The following Poisson's ratio, mean nearest-neighbour distance and Debye temperature of 7 crystals that contain titanium come from calculations I ran in SevenNet with SevenNet-l3i5. The mean atomic mass needs no calculation. I derived it from the formula of each crystal.

\begin{tabular}{lrrrrr}
\hline
crystal & structure & mean atomic mass (u) & Poisson's ratio & mean nearest-neighbour distance (Å) & elastic Debye temperature (K) \\
\hline
Ti2NiPd3Ge3 & Amm2 & 76.84 & 0.3919 & 2.54 & 277.16 \\
Ti2RuBiO6 & R3 & 50.18 & 0.3880 & 2.03 & 335.59 \\
TiCu & CsCl type & 55.71 & 0.3857 & 2.67 & 311.07 \\
SrTiGaIr & F-43m & 99.36 & 0.3777 & 2.85 & 238.44 \\
La2TiZnO6 & Fm-3m & 48.71 & 0.3569 & 2.12 & 415.45 \\
ZrTiO2 & P-6 & 42.77 & 0.3166 & 2.11 & 543.53 \\
Ti3MoN2 & Imm2 & 44.59 & 0.3107 & 2.06 & 552.20 \\
\hline
\end{tabular}

- Crystals with a higher mean atomic mass mostly have a lower Debye temperature.
- Ti3MoN2 and ZrTiO2 go against this: Ti3MoN2 has the higher mean atomic mass of the two (44.59 u against 42.77 u), yet its Debye temperature is higher (552.20 K against 543.53 K).
- The Debye temperature ranges from 238.44 K for SrTiGaIr to 552.20 K for Ti3MoN2.